The following table gives the band gap, electron affinity and ionisation energy of 11 films with (001) faces. Every value in it was calculated with HSE06@PBE in GPAW 26.7.0. For the structures I relied on a prior relaxation with PBEsol, a separate method from the one behind these numbers.

| crystal | crystal structure | film | band gap (eV) | electron affinity (eV) | ionisation energy (eV) |
|---|---|---|---|---|---|
| PbSe(001) | rock salt | 18.3 Å | 1.037 | 3.6 | 4.63 |
| ZrHfO4(001) | P2_1 | 5.2 Å | 4.398 | 1.4 | 5.79 |
| ZnO(001) | rock salt | 17.1 Å | 2.581 | 4.0 | 6.54 |
| LiInO2(001) | I4_1/amd | 4.6 Å | 1.957 | 4.4 | 6.31 |
| PtI2(001) | P2_1/c | 13.6 Å | 1.209 | 5.2 | 6.37 |
| SiGe(001) | C2/m | 20.1 Å, H-capped | 1.386 | 3.5 | 4.93 |
| GeO2(001) | Pbcn | 7.2 Å | 3.822 | 5.0 | 8.81 |
| SnF2(001) | P4_12_12 | 10.3 Å | 3.890 | 2.3 | 6.22 |
| Na2SO4(001) | Fddd | 15.4 Å | 6.658 | 1.7 | 8.38 |
| NaCl(001) | rock salt | 8.4 Å | 6.347 | 1.4 | 7.72 |
| MoPbO4(001) | I4_1/a | 12.0 Å | 3.837 | 3.9 | 7.75 |

I find the largest band gap for Na2SO4(001), at 6.658 eV, and the smallest for PbSe(001), at 1.037 eV. On the whole, crystals with a larger band gap have a smaller electron affinity, though the rule is not strict. Compare GeO2(001) and PbSe(001). The band gap is 3.822 eV for GeO2(001) and 1.037 eV for PbSe(001), the electron affinity 5.0 eV and 3.6 eV. Here the crystal with the larger band gap has the larger electron affinity, contrary to the trend. Another exception I want to point out is ZnO(001) against SiGe(001): ZnO(001) has the larger band gap (2.581 eV versus 1.386 eV), but its electron affinity of 4.0 eV is larger than the 3.5 eV of SiGe(001). With 3.822 eV and 3.890 eV, GeO2(001) and SnF2(001) are almost equal in band gap. Their electron affinity, however, is 5.0 eV and 2.3 eV.